# Entropy at 298 K, Poisson's ratio, transverse speed of sound and volume per atom of crystals of space group Cmmm

This table shows the entropy at 298 K, Poisson's ratio, transverse speed of sound and volume per atom of 11 crystals of space group Cmmm. None of the values is measured: all were calculated in VASP with PBEsol.

```
crystal,entropy at 298 K (J/(K·mol of atoms)),Poisson's ratio,transverse speed of sound (km/s),volume per atom (Å³)
Al3Ni5,25,0.30,3.5,11.31
AlMo,26,0.31,3.5,14.95
ScHfNi4Si4,25,0.31,3.3,13.38
SrCaRu4P4,26,0.18,3.4,16.52
SrCaPd4P4,33,0.31,2.9,16.75
TaAl,29,0.31,2.6,16.37
Al3Pd5,32,0.33,2.8,14.14
ScZrCo4Si4,22,0.26,4.2,13.20
Al4RuOs,22,0.21,4.2,13.73
TaNbAl6,23,0.18,4.4,15.62
Al3Pt5,35,0.34,2.3,14.41
```

A clear trend appears in Al3Ni5 25 J/(K·mol of atoms), Al3Pd5 32 J/(K·mol of atoms), Al3Pt5 35 J/(K·mol of atoms), where only one element changes down a group: the entropy at 298 K increases from each crystal to the next. The transverse speed of sound and the entropy at 298 K tend to move in opposite directions: where the transverse speed of sound is higher, the entropy at 298 K is mostly lower. AlMo and ScHfNi4Si4 are one example that goes against this tendency. AlMo has the higher transverse speed of sound (3.5 km/s against 3.3 km/s), but its entropy at 298 K is higher: 26 J/(K·mol of atoms) against 25 J/(K·mol of atoms). The same kind of exception appears for SrCaPd4P4 and TaAl. Although the transverse speed of sound of SrCaPd4P4 (2.9 km/s) is higher than that of TaAl (2.6 km/s), the entropy at 298 K of SrCaPd4P4 (33 J/(K·mol of atoms)) is higher than that of TaAl (29 J/(K·mol of atoms)).

These results do not establish that each crystal can be made. A few of them exist only as entries on paper.